The table below collects the calculated ionisation energy, electron affinity and minimum direct gap of 20 films that contain cadmium, obtained with PBEsol in VASP 6.6.1.

| crystal | crystal structure | film | ionisation energy (eV) | electron affinity (eV) | minimum direct gap (eV) |
|---|---|---|---|---|---|
| CdSeO4(100) | Pmn2_1 | 6.6 Å | 7.88 | 5.531 | 2.7 |
| CdCl2(001) | Pnnm | 5.8 Å | 7.29 | 4.757 | 2.7 |
| CdSnO3(11-20) | R-3 | 8.2 Å | 6.90 | 5.690 | 1.2 |
| Zn3Cd2S5(11-20) | R3m | 7.8 Å | 6.13 | 3.937 | 2.2 |
| CdZnS2(11-20) | R3m | 9.8 Å | 6.05 | 4.120 | 1.9 |
| MgCdSe2(110) | I-42d | 17.0 Å | 6.03 | 4.261 | 1.8 |
| Zn2CdHgS4(11-20) | P3m1 | 5.9 Å | 6.02 | 3.997 | 2.0 |
| Cd3Se2S(010) | Cmc2_1 | 11.0 Å | 5.77 | 4.537 | 1.2 |
| CdO(100) | P4_2/mnm | 12.2 Å | 5.67 | 5.440 | 0.2 |
| ZnCdHgSe3(11-20) | P3m1 | 4.2 Å | 5.65 | 3.930 | 1.7 |
| Na2CdSnTe4(100) | I-42m | 12.3 Å | 5.51 | 4.708 | 0.8 |
| CdAg2SiTe4(100) | I-42m | 15.7 Å | 5.45 | 4.653 | 0.8 |
| CdHg2Te2S(010) | – | 14 Å, S at the surface | 5.27 | 5.108 | 0.2 |
| HgCdTe2(11-20) | P3m1 | 9.2 Å | 5.21 | 4.045 | 1.2 |
| MgZnCdO3(11-20) | P3m1 | 7.7 Å | 5.21 | 4.287 | 1.0 |
| Mg3Cd2O5(010) | Immm | 8.9 Å | 5.09 | 3.476 | 1.7 |
| CdHg2Te3(010) | – | 14 Å, Te at the surface | 5.03 | 4.458 | 0.6 |
| CdPb3S4(11-20) | R-3m | 6.1 Å | 4.75 | 4.398 | 0.5 |
| BaCd2Sb2(10-11) | – | 7 Å, Ba at the surface | 3.78 | 3.197 | 0.8 |
| BaCdSbF(100) | P4/nmm | 4.6 Å | 3.57 | 2.920 | 0.7 |

A higher ionisation energy is, for the most part, accompanied by a larger minimum direct gap. An exception appears with CdO(100) and Mg3Cd2O5(010). Although CdO(100) has the higher ionisation energy (5.67 eV against 5.09 eV), its minimum direct gap of 0.2 eV is smaller than the 1.7 eV of Mg3Cd2O5(010).